Minimum direct gap, minimum optical phonon frequency and maximum zone-centre phonon frequency without LO shift of crystals of space group R-3m, calculated values

Here are the calculated minimum direct gap, minimum optical phonon frequency and maximum zone-centre phonon frequency without LO shift for 9 crystals of space group R-3m, obtained with PBE in SIESTA 5.4.2. The mean atomic masses are taken from the formulas and were not calculated.

\begin{tabular}{lrrrr}
\hline
crystal & minimum direct gap (eV) & min. optical phonon at Γ (cm⁻¹) & mean atomic mass (u) & max. phonon at Γ, no LO shift (cm⁻¹) \\
\hline
GeSnTe2 & 0.35 & -72.5 & 111.6 & 133.7 \\
NaRhO2 & 1.31 & -101.5 & 39.5 & 557.3 \\
ScBN2 & 2.06 & -520.1 & 20.9 & 722.8 \\
CsLaS2 & 2.63 & 54.4 & 84.0 & 234.9 \\
NaLuSe2 & 2.95 & 107.0 & 89.0 & 187.0 \\
Sr2BIN2 & 2.95 & 51.1 & 56.8 & 1721.8 \\
Sr2BN2Cl & 2.98 & 53.1 & 41.6 & 1742.0 \\
LaAlH6 & 3.07 & -121.6 & 21.5 & 1617.2 \\
NaLuO2 & 3.58 & 145.5 & 57.5 & 487.8 \\
\hline
\end{tabular}

Of the crystals in the table, Sr2BN2Cl has the highest maximum zone-centre phonon frequency without LO shift, 1742.0 cm⁻¹, and GeSnTe2 the lowest maximum zone-centre phonon frequency without LO shift, 133.7 cm⁻¹. As a tendency, a higher mean atomic mass goes with a lower maximum zone-centre phonon frequency without LO shift. Compare Sr2BN2Cl with ScBN2: mean atomic mass 41.6 u against 20.9 u, maximum zone-centre phonon frequency without LO shift 1742.0 cm⁻¹ against 722.8 cm⁻¹. The mean atomic mass of Sr2BN2Cl is higher, and still its maximum zone-centre phonon frequency without LO shift is higher.

A negative entry among the phonon frequencies is how the table marks an imaginary frequency, and it means the structure is not stable as given.